Calculated elastic constant C13, volume per atom and Poisson's ratio of crystals that contain boron

We calculated the elastic constant C13, volume per atom and Poisson's ratio of 13 crystals that contain boron with PBEsol. The calculations used VASP. The table gives the results.

\begin{tabular}{lrrr}
\hline
crystal & C13 (GPa) & volume per atom (Å³) & Poisson's ratio \\
\hline
AlGaB2N4 (P3m1) & 111 & 8.36 & 0.2637 \\
TaB2 (P6\_3/mmc) & 148 & 9.65 & 0.1792 \\
WB (WC type) & 233 & 11.29 & 0.3716 \\
B2TeC (I-42d) & 111 & 11.33 & 0.1774 \\
AlBAsN (P3m1) & 52 & 12.36 & 0.2268 \\
InB2AsP2 (P3m1) & 85 & 16.12 & 0.3085 \\
InBSbN (P3m1) & 38 & 17.15 & 0.2962 \\
AlGaBP3 (P3m1) & 52 & 17.30 & 0.2476 \\
GaB2SbAs2 (I-4m2) & 61 & 17.92 & 0.2043 \\
AlBAs2 (R3m) & 44 & 18.18 & 0.2302 \\
Al2BAsP2 (P3m1) & 50 & 18.22 & 0.2571 \\
InB4Sb4P (I-4) & 58 & 18.77 & 0.2094 \\
LiAgB2Te4 (I-4) & 47 & 23.12 & 0.3244 \\
\hline
\end{tabular}

A trend links the two properties. When the elastic constant C13 is higher, the volume per atom is usually smaller. InB4Sb4P and InBSbN go against this trend. The elastic constant C13 of InB4Sb4P is higher (58 GPa against 38 GPa). Yet its volume per atom is larger: 18.77 Å³ against 17.15 Å³. GaB2SbAs2 and AlBAsN also break the trend. GaB2SbAs2 has the higher elastic constant C13 (61 GPa vs. 52 GPa), yet its volume per atom is larger than that of AlBAsN (17.92 Å³ vs. 12.36 Å³). The volume per atom ranges from 8.36 Å³ for AlGaB2N4 to 23.12 Å³ for LiAgB2Te4.